The table lists the formation energy, elastic constant C33, elastic constant C12 and Debye temperature of 7 crystals of three elements. All values were calculated with PBE in GPAW.

| crystal | structure | formation energy (eV/atom) | C33 (GPa) | C12 (GPa) | elastic Debye temperature (K) |
|---|---|---|---|---|---|
| Ti2BrN | P-6m2 | -0.79 | 270.73 | 65.7 | 536.80 |
| Y2ZnRh | P4/mmm | -0.61 | 107.78 | 71.0 | 256.70 |
| Ge4TeSe3 | R3m | -0.18 | 32.11 | 23.6 | 223.73 |
| K5Ca2P3 | I4/mmm | -0.53 | 37.98 | 17.1 | 280.73 |
| BaAgBi | P6_3/mmc | -0.68 | 42.02 | 29.1 | 173.94 |
| CdPb2Te3 | P-3m1 | -0.36 | 58.04 | 30.7 | 146.95 |
| MoSiC2 | P6_3mc | 0.29 | 422.83 | 140.6 | 590.52 |

The formation energy spans from -0.79 eV/atom for Ti2BrN to 0.29 eV/atom for MoSiC2. Sorting by Debye temperature does not sort the formation energy in any clear way.